# Computed density of states near the Fermi level, substitution energy and change in volume per atom of point defects in crystals that contain hafnium

For 9 point defects in crystals that contain hafnium, the table reports density of states near the Fermi level, substitution energy and change in volume per atom. All entries come from PBEsol calculations run in VASP.

| crystal | crystal structure | defect | DOS within 0.4 eV of the Fermi level (states/eV per atom) | substitution energy (eV) | change in volume (%) |
|---|---|---|---|---|---|
| HfBe2 | P6/mmm | Li-doped, cell of 36 atoms | 0.60 | 1.7 | 1.12 |
| HfCu2P2 | P-3m1 | Te-doped, cell of 30 atoms | 0.20 | 1.5 | 3.36 |
| Hf3NbN4 | Pm-3m | O-doped, cell of 32 atoms | 0.37 | -1.0 | 0.04 |
| HfTi2N3 | I4/mmm | O-doped, cell of 30 atoms | 0.38 | -1.4 | 0.11 |
| Zr3HfN4 | Pm-3m | O-doped, cell of 32 atoms | 0.31 | -1.4 | 0.11 |
| HfC | rock salt | N-doped, cell of 32 atoms | 0.15 | -2.4 | -0.38 |
| Hf2SiAs3 | P-4m2 | P-doped, cell of 24 atoms | 0.29 | -0.4 | -1.00 |
| HfTa2C3 | I4/mmm | Zr-doped, cell of 30 atoms | 0.29 | 0.3 | 0.28 |
| HfCo2Si2 | I4/mmm | As-doped, cell of 25 atoms | 0.56 | 0.7 | 0.68 |

Values of substitution energy range from -2.4 eV for N-doped HfC up to 1.7 eV for Li-doped HfBe2. Sorting by substitution energy shows a tendency: the higher the substitution energy, the larger the change in volume per atom, with some departures. For P-doped Hf2SiAs3 (substitution energy -0.4 eV, change in volume per atom -1.00 %) and O-doped HfTi2N3 (substitution energy -1.4 eV, change in volume per atom 0.11 %), the tendency fails: the higher substitution energy belongs to P-doped Hf2SiAs3, yet its change in volume per atom is smaller. Mean substitution energy: -1.3 eV for the 3 crystals that contain nitrogen, 0.2 eV for the others.

Neutral defects only, with energies for atoms exchanged with the pure elements.